### Films with (001) faces compared by surface energy and mean nearest-neighbour distance

For 19 films with (001) faces we tabulate the surface energy and mean nearest-neighbour distance. These are computed results, obtained with PBEsol using VASP.

| crystal | crystal structure | film | surface energy (J/m²) | mean nearest-neighbour distance (Å) |
|---|---|---|---|---|
| RbSO2F(001) | P2_1/m | 6.8 Å | 0.065 | 1.826 |
| NaBiF6(001) | Fm-3m | 8.6 Å | 0.075 | 2.045 |
| PbSe(001) | rock salt | 12.2 Å | 0.234 | 2.867 |
| AuSn2(001) | I4/mmm | 6.5 Å | 0.363 | 2.959 |
| BaGeO3(001) | P2_12_12_1 | 19.3 Å | 0.379 | 1.924 |
| EuTe(001) | rock salt | 6.4 Å | 0.403 | 3.171 |
| NiS(001) | rock salt | 9.3 Å | 0.553 | 2.240 |
| SrO(001) | rock salt | 15.4 Å | 0.573 | 2.512 |
| ErP(001) | rock salt | 5.6 Å | 0.749 | 2.778 |
| In2Ni3Sb2(001) | C2/m | 14.9 Å | 0.783 | 2.520 |
| PdSb2(001) | C2/c | 12.0 Å | 0.792 | 2.641 |
| RhSbS(001) | P2_13 | 9.0 Å | 1.146 | 2.383 |
| CoNiSi2(001) | P2_1 | 8.9 Å | 1.547 | 2.291 |
| Al4Ni3(001) | C2/m | 13.5 Å | 1.634 | 2.380 |
| AlPt(001) | P2_13 | 4.9 Å | 1.646 | 2.505 |
| LiMgN(001) | Pnma | 12.5 Å | 1.908 | 2.028 |
| Pd(001) | fcc | 7.9 Å | 1.926 | 2.714 |
| WMo(001) | P2_1/m | 10.3 Å | 3.685 | 2.585 |
| Mo(001) | bcc | 4.7 Å | 3.793 | 2.645 |

Sorting the crystals by mean nearest-neighbour distance does not bring any clear order to the surface energy. The mean nearest-neighbour distance ranges from 1.826 Å for RbSO2F(001) up to 3.171 Å for EuTe(001).